# Bulk modulus and lattice parameter c, calculated for crystals of the CdI2 type

The table gives bulk modulus and lattice parameter c for 7 crystals of the CdI2 type, calculated with PBE+D3(BJ) in GPAW 26.7.0.

| crystal | bulk modulus (GPa) | c (Å) |
|---|---|---|
| PtAs2 | 106.62 | 4.89 |
| HfS2 | 40.20 | 5.75 |
| TaS2 | 53.12 | 5.77 |
| HfSe2 | 36.81 | 6.07 |
| TaSe2 | 49.76 | 6.14 |
| ZrTe2 | 34.45 | 6.52 |
| HfTe2 | 32.96 | 6.54 |

As a rule, though not in every case, the crystals with a higher bulk modulus have a smaller lattice parameter c. An exception is TaS2. Its bulk modulus, 53.12 GPa, is higher than that of HfS2, 40.20 GPa, but its lattice parameter c, 5.77 Å, is larger than the 5.75 Å of HfS2. Of all entries, HfTe2 has the largest lattice parameter c (6.54 Å) and PtAs2 the smallest (4.89 Å).